## Calculated volume per atom and formation energy of crystals that contain silver

Calculations with PET-MAD-S 1.6 in UPET gave the volume per atom and formation energy listed here for 9 crystals that contain silver. The mean atomic mass is taken from the formula rather than from the calculations.

```
crystal,structure,mean atomic mass (u),volume per atom (Å³),formation energy (eV/atom)
AlAgS2,P3m1,50,18.39,-0.86
BaAg4SbP,R3m,103,23.07,-0.36
AlAg,P2/m,67,16.49,-0.02
LiAgF2,P6_3/mmc,38,10.95,-2.17
Ag6AsPSe8,Pm,87,24.74,-0.14
NaAgCl2,P4/mmm,50,21.81,-1.38
Ag5PS4Cl2,Amm2,64,21.55,-0.42
Al2CuAgS4,I-4,44,19.76,-0.95
CaMgInAgSe4,I-4,75,29.19,-1.12
```

Across the table, the mean atomic mass tends to be higher in crystals whose volume per atom is larger. The tendency does not hold for NaAgCl2 and AlAg. Although the volume per atom of NaAgCl2, 21.81 Å³, is larger than that of AlAg, 16.49 Å³, its mean atomic mass of 50 u is lower than the 67 u of AlAg. CaMgInAgSe4 and BaAg4SbP also break the tendency: CaMgInAgSe4 has the larger volume per atom (29.19 Å³ against 23.07 Å³), yet its mean atomic mass is lower (75 u against 103 u).